For 6 crystals of space group P-6m2 that contain selenium, the table gives the lattice parameter a and effective hole mass obtained from rev-vdW-DF2 calculations in Quantum ESPRESSO.

| crystal | a (Å) | hole mass (mₑ) |
|---|---|---|
| GaSe | 3.79 | 0.2 |
| Ga2SeS | 3.69 | 0.3 |
| W2Te3Se | 3.48 | 0.6 |
| WMo3Se8 | 3.30 | 1.0 |
| CrWSe4 | 3.25 | 1.4 |
| In2SeS | 3.97 | 0.2 |

The effective hole mass and the lattice parameter a tend to move in opposite directions: crystals with a larger effective hole mass mostly show a smaller lattice parameter a. At 3.97 Å, the lattice parameter a of In2SeS is the largest in the set. That of CrWSe4, 3.25 Å, is the smallest.